Below are the outward shift of the neighbours, gap between filled and empty levels and maximum shift of a host atom of 8 point defects in crystals that contain tin. All values come from PBE+D3(BJ) calculations run in VASP.

| crystal | crystal structure | defect | mean outward shift of neighbours (Å) | gap between filled and empty levels (eV) | max. shift of a host atom (Å) |
|---|---|---|---|---|---|
| PtSn3S8 | C2/m | Sn vacancy (site 1 of 2), cell of 23 atoms | −0.012 | 1.03 | 1.07 |
| ZrSnS4 | P3m1 | S vacancy (site 1 of 4), cell of 23 atoms | 0.011 | 0.46 | 0.65 |
| HfSnS4 | P-3m1 | Sn-on-Hf antisite, cell of 24 atoms | 0.036 | 0.00 | 0.04 |
| Sn2SeS3 | P3m1 | S vacancy (site 5 of 6), cell of 35 atoms | 0.037 | 0.37 | 0.65 |
| HfSnSe2S2 | P3m1 | Sn-on-S antisite (next to 3 Sn), cell of 24 atoms | 0.045 | 0.00 | 0.12 |
| PtSnSe2S2 | P3m1 | S vacancy (next to 3 Pt), cell of 23 atoms | 0.075 | 0.00 | 0.13 |
| GeSnSeS3 | P3m1 | S vacancy (site 3 of 3), cell of 23 atoms | 0.095 | 0.03 | 0.49 |
| HfPtSnSe6 | P3m1 | Hf-on-Pt antisite, cell of 36 atoms | 0.150 | 0.00 | 0.28 |

For the maximum shift of a host atom, the range runs from 0.04 Å for the Sn-on-Hf antisite in HfSnS4 up to 1.07 Å for the Sn vacancy in PtSn3S8. Broadly speaking, the crystals whose maximum shift of a host atom is larger are also the ones whose gap between filled and empty levels is larger. Among the 3 crystals that contain hafnium, the mean maximum shift of a host atom comes to 0.15 Å. The other crystals reach a mean of 0.60 Å.